## Calculated transverse speed of sound, elastic constant C11 and longitudinal speed of sound of crystals that contain hafnium

Listed here are 11 crystals that contain hafnium together with their transverse speed of sound, elastic constant C11 and longitudinal speed of sound, which were computed with PBEsol using SIESTA 5.4.2. The mean atomic mass is fixed by the formula of each crystal and is therefore not a calculated quantity.

| crystal | mean atomic mass (u) | transverse speed of sound (km/s) | C11 (GPa) | longitudinal speed of sound (km/s) |
|---|---|---|---|---|
| HfAlCu (half-Heusler) | 89.67 | 2.86 | 228.86 | 5.10 |
| HfCoSi (half-Heusler) | 88.50 | 2.33 | 268.40 | 5.04 |
| HfNbO4 (I-4m2) | 55.90 | 1.86 | 274.43 | 5.41 |
| HfSiC2 (P3m1) | 57.65 | 2.96 | 289.15 | 5.95 |
| Hf2SN2 (P6_3/mmc) | 83.41 | 2.81 | 301.08 | 5.38 |
| HfPbO3 (cubic perovskite) | 86.74 | 3.07 | 365.65 | 5.53 |
| SrHf2PbO6 (Fm-3m) | 74.78 | 3.37 | 368.17 | 5.96 |
| HfO2 (I4_1/amd) | 70.16 | 2.27 | 368.94 | 5.41 |
| Hf2SiN4 (spinel) | 63.01 | 4.02 | 440.44 | 6.99 |
| HfC (rock salt) | 95.25 | 3.88 | 547.11 | 6.32 |
| HfO2 (fluorite) | 70.16 | 2.90 | 564.46 | 5.79 |

In general, a higher longitudinal speed of sound goes along with a higher transverse speed of sound in this set. The tendency does not hold for every pair. HfNbO4 has the higher longitudinal speed of sound (5.41 km/s against 5.10 km/s for HfAlCu), yet its transverse speed of sound of 1.86 km/s is lower than that of HfAlCu, at 2.86 km/s. HfNbO4 and Hf2SN2 nearly match in longitudinal speed of sound, at 5.41 km/s and 5.38 km/s, but not in transverse speed of sound, where they give 1.86 km/s and 2.81 km/s.